The numbers below are calculated, not measured: mean nearest-neighbour distance and band gap for 11 crystals of space group P3m1 that contain selenium, obtained with PBE+D3 in VASP.

| crystal | mean nearest-neighbour distance (Å) | band gap (eV) |
|---|---|---|
| Al4Te2SeS | 2.52 | 1.016 |
| Al4Se3S | 2.42 | 1.211 |
| Ga4TeSe2S | 2.47 | 0.596 |
| Cd2TeSe | 2.70 | 0.221 |
| In4TeSe2S | 2.69 | 0.228 |
| Cd3Sn3Se5S | 2.70 | 0.454 |
| Cd3Hg3Se5S | 2.63 | 0.000 |
| Ga4Te3Se | 2.54 | 0.312 |
| Be3Cd3Se5S | 2.33 | 0.962 |
| In4Se3S | 2.64 | 0.378 |
| Ga3InSe4 | 2.52 | 0.518 |

As a rough rule, crystals with a larger mean nearest-neighbour distance here tend to have a smaller band gap, though not in every case. Cd3Sn3Se5S and Cd3Hg3Se5S go against the trend. The mean nearest-neighbour distance is larger for Cd3Sn3Se5S (2.70 Å versus 2.63 Å), but the band gap of Cd3Sn3Se5S (0.454 eV) is larger than that of Cd3Hg3Se5S (0.000 eV).